Each row holds one of 9 point defects in crystals that contain titanium. The columns give outward shift of the neighbours, defect formation energy and density of states near the Fermi level. The values come from calculations with r2SCAN in VASP.

| crystal | crystal structure | defect | mean outward shift of neighbours (Å) | defect formation energy (eV) | DOS within 0.4 eV of the Fermi level (states/eV per atom) |
|---|---|---|---|---|---|
| TiTaAl4 | Amm2 | Ta vacancy, cell of 35 atoms | -0.03 | 1.207 | 0.4 |
| TiTaSi4 | F222 | Ta vacancy, cell of 35 atoms | -0.07 | 3.700 | 0.3 |
| ZrHfTiN3 | P2/m | Zr-on-Ti antisite (site 2 of 2), cell of 24 atoms | 0.05 | -0.037 | 0.3 |
| Ti3Al8Mo | Amm2 | Ti vacancy (site 3 of 3), cell of 35 atoms | -0.04 | 1.679 | 0.4 |
| TiSi | Cmmm | Si-on-Ti antisite, cell of 32 atoms | -0.01 | 2.636 | 0.5 |
| TiTaRe2 | Heusler | Ti-on-Ta antisite, cell of 32 atoms | -0.01 | 0.227 | 0.5 |
| Ti3IrSi4 | Pm | Si vacancy (site 2 of 4), cell of 31 atoms | -0.01 | 1.145 | 0.5 |
| HfTi2TaSi8 | Pm | Ti-on-Si antisite (site 6 of 8), cell of 24 atoms | 0.02 | 0.075 | 0.4 |
| TiAl3 | C2/m | Ti-on-Al antisite (next to 7 Al and 5 Ti), cell of 24 atoms | 0.01 | -0.303 | 0.6 |

The outward shift of the neighbours ranges from -0.07 Å for the Ta vacancy in TiTaSi4 to 0.05 Å for the Zr-on-Ti antisite in ZrHfTiN3. The table shows a tendency. As the defect formation energy grows, the outward shift of the neighbours mostly falls. The tendency fails for the Si-on-Ti antisite in TiSi and the Ta vacancy in TiTaAl4. The defect formation energy is 2.636 eV for the Si-on-Ti antisite in TiSi and 1.207 eV for the Ta vacancy in TiTaAl4. The outward shift of the neighbours is -0.01 Å for the Si-on-Ti antisite in TiSi and -0.03 Å for the Ta vacancy in TiTaAl4, so that of the Si-on-Ti antisite in TiSi is larger.

The defects are neutral. Their energies refer to atoms exchanged with the pure elements.